## Calculated formation energy, density and mean nearest-neighbour distance of crystals that contain selenium

Listed below are 11 crystals that contain selenium with their formation energy, density and mean nearest-neighbour distance. The values were calculated in VASP at the PBEsol level. No calculation was needed for the mean atomic mass, which followed from the formula.

| crystal | formation energy (eV/atom) | mean atomic mass (u) | density (g/cm³) | mean nearest-neighbour distance (Å) |
|---|---|---|---|---|
| Cs2YAsSe (P-6m2) | -0.663 | 101.72 | 3.96 | 3.112 |
| Cd5Te4Se (I4/mmm) | -0.287 | 115.14 | 7.29 | 2.904 |
| Cd4Te3Se (P-43m) | -0.414 | 113.93 | 5.79 | 2.721 |
| Ge4SnSe5 (R3m) | -0.278 | 80.41 | 5.88 | 2.716 |
| ZnCd4HgTe4Se2 (P3m1) | -0.365 | 115.33 | 6.13 | 2.696 |
| MnZnTeSe (Cm) | -0.184 | 81.72 | 6.65 | 2.676 |
| MgZn3Te2SeS (Pm) | -0.644 | 73.33 | 4.83 | 2.460 |
| Ga2Cu2SeS3 (I4/mmm) | -0.312 | 55.21 | 5.73 | 2.455 |
| Zn4AlGaAg2Se8 (Amm2) | -0.572 | 75.36 | 5.37 | 2.441 |
| Zn3Se2S (Imm2) | -0.710 | 64.36 | 5.02 | 2.362 |
| Pd2TeSeS2 (Pc) | -0.282 | 80.59 | 6.34 | 2.331 |

The largest mean nearest-neighbour distance in the table, 3.112 Å, was found for Cs2YAsSe. The smallest, 2.331 Å, was found for Pd2TeSeS2. In most cases, a larger mean nearest-neighbour distance went with a higher mean atomic mass. One counterexample was Cs2YAsSe, whose mean nearest-neighbour distance of 3.112 Å was larger than that of ZnCd4HgTe4Se2, at 2.696 Å. Its mean atomic mass, 101.72 u, was nevertheless lower than the 115.33 u found for ZnCd4HgTe4Se2. In the comparison of MgZn3Te2SeS with Pd2TeSeS2, the tendency was broken as well. The mean nearest-neighbour distance of MgZn3Te2SeS was larger than that of Pd2TeSeS2 (2.460 Å against 2.331 Å), but its mean atomic mass was lower (73.33 u against 80.59 u). Similar mean nearest-neighbour distances did not mean similar mean atomic masses. Cd4Te3Se and Ge4SnSe5 had mean nearest-neighbour distances of 2.721 Å and 2.716 Å but mean atomic masses of 113.93 u and 80.41 u.